Single layers compared by mean nearest-neighbour distance and minimum direct gap

The table below lists the mean nearest-neighbour distance and minimum direct gap of 7 single layers, calculated with LDA in CP2K.

| crystal | mean nearest-neighbour distance (Å) | minimum direct gap (eV) |
|---|---|---|
| ScGeSbTe4 | 2.892 | 0.3 |
| ScGe2SbSe5 | 2.707 | 0.7 |
| MoS3 | 2.184 | 0.8 |
| InBCO | 1.873 | 0.8 |
| BiSb3Te5Se | 2.947 | 0.9 |
| GeSn3Se4 | 2.702 | 1.1 |
| ScInTeSe2 | 2.721 | 1.3 |

Knowing the mean nearest-neighbour distance of a crystal in this table tells you little about its minimum direct gap. For the 4 crystals that contain selenium, the mean minimum direct gap is 1.0 eV, while the other crystals average 0.6 eV.